Crystals with the Heusler structure: calculated bulk modulus, entropy at 298 K and minimum optical phonon frequency

For 12 crystals with the Heusler structure, bulk modulus, entropy at 298 K and minimum optical phonon frequency were computed using PBEsol in VASP, and the results are collected below.

```
crystal  bulk modulus (GPa)  entropy at 298 K (J/(K·mol of atoms))  min. optical phonon at Γ (cm⁻¹)
ScInAu2                 121                                  46.64                               73
YPd2Sn                  125                                  45.98                               67
HfInAg2                 125                                  44.72                              112
ScInAg2                 100                                  42.07                               99
ZrCdAg2                 119                                  41.95                              112
TiInAg2                 120                                  41.55                              112
TaGaCu2                 176                                  39.24                              151
HfGaNi2                 180                                  36.70                              119
LiIn2Ru                 109                                  34.25                              148
TiNbRu2                 246                                  32.28                              178
NbGaFe2                 237                                  25.54                              219
VAlFe2                  240                                  20.68                              237
```

In general, bulk modulus and minimum optical phonon frequency go up together here, with a few departures. YPd2Sn and LiIn2Ru go against this: YPd2Sn has the higher bulk modulus (125 GPa against 109 GPa), yet its minimum optical phonon frequency is lower, 67 cm⁻¹ against 148 cm⁻¹.